Calculations with LDA in Quantum ESPRESSO 7.5 gave the Fermi velocities of 10 crystals that contain nitrogen, which are collected in the table. The crystal structures had been relaxed beforehand with a different method, r2SCAN. Unlike the other columns, the mean atomic mass was not calculated but derived from the formula.

```
crystal  structure  mean Fermi velocity (×10⁵ m/s)  mean atomic mass (u)
InBAsN         R3m                            9.68                  53.6
TiTaCN         R3m                            6.49                  63.7
TiNbCN         R3m                            6.18                  41.7
TcN      NiAs type                            5.47                  55.5
TiVN2       P4/mmm                            4.98                  31.7
TaN      NiAs type                            4.77                  97.5
CrMoN2       P-3m1                            4.36                  44.0
NbN      NiAs type                            4.09                  53.5
ZrVCN          R3m                            3.92                  42.0
ZrMoN2       P-6m2                            2.44                  53.8
```

A plot of the mean atomic mass against the Fermi velocity for these crystals would show no clear trend. Among these crystals the Fermi velocity is highest for InBAsN (9.68 ×10⁵ m/s) and lowest for ZrMoN2 (2.44 ×10⁵ m/s).